**Crystals of three elements compared by mean nearest-neighbour distance, elastic constant C11 and maximum zone-centre phonon frequency without LO shift**

The table lists mean nearest-neighbour distance, elastic constant C11 and maximum zone-centre phonon frequency without LO shift for 18 crystals of three elements, all calculated with PET-MAD-S 1.6 in UPET.

```
crystal   structure  mean nearest-neighbour distance (Å)  C11 (GPa)  max. phonon at Γ, no LO shift (cm⁻¹)
KInBr2        P-3m1                                 3.31         23                                   135
LaTlHg2     Heusler                                 3.24         55                                   102
BaAlSn        P-6m2                                 3.04         87                                   295
Ca3SbCl3      Pm-3m                                 2.97         80                                   260
ZnPb2Se3      P-3m1                                 2.90         65                                   168
CsHg4As3     P4/mmm                                 2.90         45                                   135
NaAuSe     P6_3/mmc                                 2.79        101                                   162
YSc2As3      P4/mmm                                 2.76        160                                   258
ZnPbS2         R-3m                                 2.68        101                                   278
InPd5Sn         R3m                                 2.66        137                                   200
Al2CuAg        P3m1                                 2.64        146                                   340
YPd2Si2      I4/mmm                                 2.53        194                                   449
Mo2SbP        P-6m2                                 2.53        256                                   381
Al2CdCu       P-3m1                                 2.50        136                                   290
YAlN2        P4/mmm                                 2.29        368                                   617
Zr2MoN3       P-3m1                                 2.24        340                                   560
Sc2InN3      I4/mmm                                 2.23        387                                   581
Ti3InN4       Pm-3m                                 2.18        456                                   614
```

Of the crystals in the table, Ti3InN4 has the highest elastic constant C11, 456 GPa, and KInBr2 the lowest elastic constant C11, 23 GPa. Crystals with a higher elastic constant C11 mostly have a smaller mean nearest-neighbour distance, though not without exceptions. YSc2As3 runs against this: its elastic constant C11 is higher than that of Al2CdCu (160 GPa against 136 GPa), yet its mean nearest-neighbour distance, 2.76 Å, is larger than the 2.50 Å of Al2CdCu. A mean elastic constant C11 of 388 GPa belongs to the 4 crystals that contain nitrogen. For the remaining crystals it is 113 GPa.